Here the change in volume per atom and distance to the site's neighbours of 8 point defects in crystals that contain nitrogen are shown. Each value was calculated in SevenNet, with SevenNet-l3i5 as the method.

| crystal | crystal structure | defect | change in volume (%) | mean distance to neighbours (Å) |
|---|---|---|---|---|
| YAlGa4N6 | P3m1 | 16.7% C | 0.99 | 2.003 |
| Hf2SN2 | P6_3/mmc | As-doped, cell of 30 atoms | 0.73 | 2.970 |
| Si3N4 | I-43d | 12.5% C | 2.43 | 1.809 |
| Ta2VN3 | P-6 | 25% Nb, −2.25% biaxial strain in the (0001) plane | 0.19 | 2.151 |
| Sc3InN4 | Fmmm | S-doped, cell of 32 atoms | 3.31 | 2.465 |
| Zr3CN2 | P-3m1 | 16.7% Ta | -2.20 | 2.199 |
| ScN | zinc blende | 6.25% Mg | -0.67 | 2.147 |
| NaNO3 | R-3c | P-doped, cell of 30 atoms | 1.96 | 1.493 |

No clear relation between change in volume per atom and distance to the site's neighbours can be seen in this table. The largest distance to the site's neighbours in the table is found for As-doped Hf2SN2 (2.970 Å), and the smallest distance to the site's neighbours for P-doped NaNO3 (1.493 Å).